## Fermi velocity and maximum atomic spin moment computed for crystals of two elements

The following data cover 7 crystals of two elements. For each crystal they give the Fermi velocity and maximum atomic spin moment, calculated with r2SCAN in the unnamed code. The geometries used here come from an earlier relaxation with PBEsol.

| crystal | structure | mean Fermi velocity (×10⁵ m/s) | max. spin moment of an atom (μB) |
|---|---|---|---|
| GdS | rock salt | 7.6 | 6.95 |
| CoW | R-3m | 4.6 | 1.56 |
| Mn3Ga | Fm-3m | 2.9 | 3.37 |
| CoRh | R-3m | 3.5 | 2.05 |
| CrNi3 | I4/mmm | 2.7 | 2.00 |
| CoAg | WC type | 5.7 | 1.98 |
| Fe3Pt | Cu3Au type | 3.3 | 3.01 |

- At 6.95 μB, the maximum atomic spin moment of GdS is the largest in the set. At 1.56 μB, that of CoW is the smallest.
- Knowing the Fermi velocity of a crystal in this table says little about its maximum atomic spin moment.
- The mean maximum atomic spin moment is 1.86 μB over the 3 crystals that contain cobalt. Over all other crystals it is 3.83 μB.